### Calculated defect formation energy, maximum shift of a host atom and density of states near the Fermi level for point defects in crystals that contain cobalt

This table holds defect formation energy, maximum shift of a host atom and density of states near the Fermi level for 10 point defects in crystals that contain cobalt. The values come from r2SCAN calculations run in the unnamed plane-wave code.

<table>
<tr><th>crystal</th><th>crystal structure</th><th>defect</th><th>defect formation energy (eV)</th><th>max. shift of a host atom (Å)</th><th>DOS within 0.4 eV of the Fermi level (states/eV per atom)</th></tr>
<tr><td>Ti2CoNi2Si4</td><td>P3m1</td><td>Ni vacancy (next to 5 Si and 3 Ti), cell of 35 atoms</td><td>2.2</td><td>0.24</td><td>0.34</td></tr>
<tr><td>Co9Ge4B2</td><td>I-42m</td><td>O interstitial, cell of 31 atoms</td><td>0.7</td><td>0.32</td><td>0.49</td></tr>
<tr><td>ZrCo2Si2</td><td>I4/mmm</td><td>Co-on-Si antisite, cell of 25 atoms</td><td>2.4</td><td>0.06</td><td>0.55</td></tr>
<tr><td>Ta4Co3</td><td>P6/mmm</td><td>B interstitial, cell of 29 atoms</td><td>0.3</td><td>0.55</td><td>0.84</td></tr>
<tr><td>TiAl5Co</td><td>P4/mmm</td><td>Co-on-Al antisite (11-fold site), cell of 28 atoms</td><td>0.8</td><td>0.32</td><td>0.44</td></tr>
<tr><td>CoNiPt2Si4</td><td>Pm</td><td>Si vacancy (site 2 of 4), cell of 31 atoms</td><td>2.4</td><td>0.12</td><td>0.30</td></tr>
<tr><td>Co3Ni2Si10</td><td>R-3m</td><td>Si vacancy (site 2 of 5), cell of 44 atoms</td><td>2.1</td><td>0.11</td><td>0.23</td></tr>
<tr><td>CoTe2</td><td>Pnnm</td><td>Te vacancy, cell of 23 atoms</td><td>1.2</td><td>0.32</td><td>0.65</td></tr>
<tr><td>CoNiPtSi3</td><td>R3m</td><td>Si vacancy (next to 1 Co, 3 Ni, 3 Pt and 3 Si), cell of 23 atoms</td><td>2.1</td><td>0.09</td><td>0.47</td></tr>
<tr><td>CoAu5Sn6</td><td>P-3m1</td><td>Co interstitial, cell of 37 atoms</td><td>0.5</td><td>0.14</td><td>0.45</td></tr>
</table>

The largest maximum shift of a host atom in the table belongs to the B interstitial in Ta4Co3, at 0.55 Å. At the other end is the Co-on-Si antisite in ZrCo2Si2, with 0.06 Å. In most pairs, the crystal with the higher defect formation energy has the smaller maximum shift of a host atom. An exception appears with the Te vacancy in CoTe2 (defect formation energy 1.2 eV, maximum shift of a host atom 0.32 Å) and the Co interstitial in CoAu5Sn6 (defect formation energy 0.5 eV, maximum shift of a host atom 0.14 Å): the crystal with the higher defect formation energy, the Te vacancy in CoTe2, has the larger maximum shift of a host atom. Averaged over the 5 crystals that contain silicon, the maximum shift of a host atom is 0.12 Å, against 0.33 Å for the rest. The defect energies are for neutral defects, with atoms exchanged with the pure elements.